Point defects in crystals that contain oxygen compared by maximum shift of a host atom and outward shift of the neighbours

The table lists maximum shift of a host atom and outward shift of the neighbours for 17 point defects in crystals that contain oxygen, all calculated at the r2SCAN level with the unnamed code.

| crystal | crystal structure | defect | max. shift of a host atom (Å) | mean outward shift of neighbours (Å) |
|---|---|---|---|---|
| ZrHf3O8 | I-42m | Hf-on-Zr antisite, cell of 48 atoms | 0.01 | 0.0 |
| InGaZnO4 | R3m | O vacancy (next to 1 Ga), +0.8% biaxial strain in the (0001) plane, cell of 27 atoms | 0.05 | 0.0 |
| LaYO3 | R32 | O vacancy (site 1 of 2), cell of 39 atoms | 0.06 | 0.0 |
| LiAlO2 | R-3m | Li vacancy, cell of 63 atoms | 0.09 | 0.0 |
| Y2Sc4O9 | R3 | Sc-on-Y antisite (7-fold site), cell of 60 atoms | 0.15 | -0.1 |
| Al3GaO6 | Cm | Al vacancy (site 2 of 3), cell of 29 atoms | 0.15 | 0.1 |
| Li4Nb3Mn3Te2O16 | Cm | Li vacancy (site 1 of 4), cell of 27 atoms | 0.19 | 0.1 |
| ZrHfTiGeO8 | I-4 | Zr-on-Ge antisite, cell of 60 atoms | 0.20 | 0.2 |
| Na4SeSO8 | F222 | Na vacancy (site 2 of 2), cell of 27 atoms | 0.20 | 0.1 |
| MnSnO3 | R-3 | O vacancy, cell of 39 atoms | 0.26 | 0.0 |
| LaCuO2 | R-3m | O vacancy, −1.5% biaxial strain in the (0001) plane, cell of 27 atoms | 0.27 | -0.3 |
| NbV3O8 | Cmmm | O vacancy (site 2 of 3), cell of 23 atoms | 0.31 | 0.2 |
| CaRu2O6 | P-31m | Ca-on-Ru antisite, cell of 27 atoms | 0.32 | 0.3 |
| TaNbP2O10 | P4mm | Ta-on-P antisite, cell of 28 atoms | 0.34 | 0.3 |
| Ba2Hg3Pd7O14 | C2/m | O vacancy (site 5 of 5), cell of 25 atoms | 0.41 | -0.3 |
| Ba2LaNbO6 | C2/m | Nb-on-La antisite, cell of 40 atoms | 0.47 | -0.3 |
| NbSbO4 | Pna2_1 | Sb vacancy, cell of 47 atoms | 1.00 | 0.2 |

Plotted against each other, outward shift of the neighbours and maximum shift of a host atom show no clear pattern for these crystals.